### Volume per atom and maximum atomic spin moment across crystals of space group Fd-3m

Computed with PBE (VASP 6.6.1): volume per atom and maximum atomic spin moment for 8 crystals of space group Fd-3m.

\begin{tabular}{lrr}
\hline
crystal & volume per atom (Å³) & max. spin moment of an atom (μB) \\
\hline
Mn4Pt2C & 13.2 & 3.19 \\
Fe3Rh2Ge & 14.4 & 3.06 \\
Li3Mn2Si & 15.6 & 2.81 \\
Mn3Cu2MoC & 11.9 & 2.48 \\
Mg2Ti3FeC & 14.8 & 2.15 \\
Ta3MnAl2B & 14.5 & 1.26 \\
Cr6W6B & 13.4 & 0.00 \\
Ta3Co2NiB & 13.3 & 0.00 \\
\hline
\end{tabular}

With almost equal volume per atom (14.4 Å³ and 14.5 Å³), Fe3Rh2Ge and Ta3MnAl2B still differ clearly in maximum atomic spin moment (3.06 μB and 1.26 μB). In this set, the maximum atomic spin moment shows no clear trend with the volume per atom.